For 14 crystals that contain magnesium, the mean nearest-neighbour distance and band gap were calculated with PBE in Quantum ESPRESSO 7.5. The values are collected in the following table. Band gaps calculated with PBE are usually smaller than measured ones.

| crystal | structure | mean nearest-neighbour distance (Å) | band gap (eV) |
|---|---|---|---|
| MgPb | P4/mmm | 3.253 | 0.000 |
| MgZr3 | Cu3Au type | 3.164 | 0.000 |
| MgAgSb | P4/nmm | 2.930 | 0.000 |
| MgAl5 | P2/m | 2.852 | 0.000 |
| MgMnSe2 | P-4m2 | 2.546 | 2.064 |
| MgOsP2 | R3m | 2.323 | 0.000 |
| Mg2Mn2N | P4/mmm | 2.199 | 0.000 |
| MgIn4CdO8 | F-43m | 2.157 | 1.352 |
| MgZnO2 | P-1 | 2.132 | 1.988 |
| MgCdO2 | P3m1 | 2.046 | 0.858 |
| Mg5ZnO6 | P-4m2 | 1.988 | 2.461 |
| MgAlInO4 | R3m | 1.961 | 2.512 |
| Mg2TiO4 | spinel | 1.925 | 4.446 |
| MgV2O6 | C2/m | 1.748 | 2.446 |

The mean nearest-neighbour distance ranges from 1.748 Å for MgV2O6 to 3.253 Å for MgPb. The table shows a tendency for the band gap to be smaller in crystals whose mean nearest-neighbour distance is larger. MgMnSe2 and MgCdO2 run against this tendency. MgMnSe2 has the larger mean nearest-neighbour distance of the two (2.546 Å and 2.046 Å), while its band gap is larger (2.064 eV and 0.858 eV). Another counterexample is given by MgAlInO4 and MgV2O6. With 1.961 Å, the mean nearest-neighbour distance of MgAlInO4 is larger than the 1.748 Å of MgV2O6, whereas the band gap of MgAlInO4, 2.512 eV, is larger than that of MgV2O6, 2.446 eV.